## Table of elastic constant C13, refractive index and Debye temperature for crystals that contain indium

The elastic constant C13, refractive index and Debye temperature of 9 crystals that contain indium were calculated with PBEsol in VASP and are tabulated below.

| crystal | C13 (GPa) | long-wavelength refractive index | elastic Debye temperature (K) |
|---|---|---|---|
| Al3In2P5 (R3m) | 43.2 | 3.044 | 397 |
| RbInTe2 (I4/mcm) | 8.0 | 2.742 | 142 |
| ZnIn2S4 (I-4) | 27.2 | 2.529 | 250 |
| InPS4 (I-4) | 19.3 | 2.438 | 229 |
| ScInO3 (P3m1) | 100.4 | 2.277 | 390 |
| GaInO3 (R3c) | 104.1 | 2.187 | 490 |
| ScInO3 (R32) | 120.9 | 2.184 | 509 |
| Zn2GaIn3O8 (R-3m) | 103.5 | 2.159 | 452 |
| InF3 (R-3c) | 20.9 | 1.531 | 274 |

Of the crystals listed, ScInO3 (R32) has the highest elastic constant C13 (120.9 GPa) and RbInTe2 the lowest elastic constant C13 (8.0 GPa). A higher elastic constant C13 tends to go with a higher Debye temperature. ZnIn2S4 departs from this: its elastic constant C13 is higher than that of InF3 (27.2 GPa against 20.9 GPa), yet its Debye temperature is lower (250 K against 274 K). The 4 crystals that contain oxygen have a mean elastic constant C13 of 107.2 GPa, the others one of 23.7 GPa.